Crystals of space group R3m, calculated mean nearest-neighbour distance and formation energy

Listed below are 8 crystals of space group R3m together with their mean nearest-neighbour distance and formation energy. All values were calculated with SevenNet-l3i5 using SevenNet.

```
crystal     mean nearest-neighbour distance (Å)  formation energy (eV/atom)
GaInCd3O6                                2.1718                     -1.1753
HfAgS2                                   2.6379                     -0.9167
Zn2Ge2C3                                 1.9939                      0.6821
Zn2SeS                                   2.3920                     -0.7561
Mn2ZnCdTe4                               2.7312                     -0.2895
MgHgS2                                   2.5051                     -0.7535
K2Ba3Sr3                                 4.1637                      0.0863
LiFe6Ge3Sn                               2.4769                     -0.1600
```

Between formation energy and mean nearest-neighbour distance, no clear connection can be made out for these crystals. Among the listed crystals, 3 contain sulfur. Their mean formation energy is -0.8088 eV/atom, against -0.1713 eV/atom for the others.